Table of maximum shift of a host atom, defect formation energy and outward shift of the neighbours for point defects in crystals that contain niobium

This table gathers calculated maximum shift of a host atom, defect formation energy and outward shift of the neighbours for 8 point defects in crystals that contain niobium. The calculations were done in Quantum ESPRESSO with PBE.

| crystal | crystal structure | defect | max. shift of a host atom (Å) | defect formation energy (eV) | mean outward shift of neighbours (Å) |
|---|---|---|---|---|---|
| KNbO3 | Amm2 | O vacancy (6-fold site), cell of 29 atoms | 0.372 | 5.10 | 0.3 |
| NbS2 | – | Nb vacancy, sheet, cell of 35 atoms | 0.198 | 2.85 | 0.2 |
| NbMoCN | P3m1 | Mo-on-Nb antisite, cell of 36 atoms | 0.035 | 0.99 | 0.0 |
| Nb2MnCoSb2 | R3m | Mn-on-Co antisite, cell of 24 atoms | 0.031 | 1.10 | 0.0 |
| Nb3Si | Pm-3n | Nb vacancy, cell of 31 atoms | 0.232 | 1.96 | 0.0 |
| Ti3NbSi4 | Pmmm | Ti vacancy (site 3 of 3), cell of 31 atoms | 0.156 | 1.92 | -0.1 |
| NbN | WC type | N vacancy, cell of 35 atoms | 0.018 | 1.97 | 0.0 |
| NbSiC2 | R3m | Nb vacancy, cell of 27 atoms | 0.105 | 3.22 | 0.1 |

The defect formation energy spans from 0.99 eV for the Mo-on-Nb antisite in NbMoCN to 5.10 eV for the O vacancy in KNbO3. The outward shift of the neighbours and the defect formation energy mostly rise together here. The tendency does not hold everywhere. Compare the Mo-on-Nb antisite in NbMoCN and the Ti vacancy in Ti3NbSi4: the outward shift of the neighbours is 0.0 Å for the Mo-on-Nb antisite in NbMoCN and -0.1 Å for the Ti vacancy in Ti3NbSi4, while the defect formation energy is 0.99 eV for the Mo-on-Nb antisite in NbMoCN and 1.92 eV for the Ti vacancy in Ti3NbSi4, so the defect formation energy of the Mo-on-Nb antisite in NbMoCN is lower.

Each defect is neutral, and its energy is computed for atoms exchanged with the pure elements.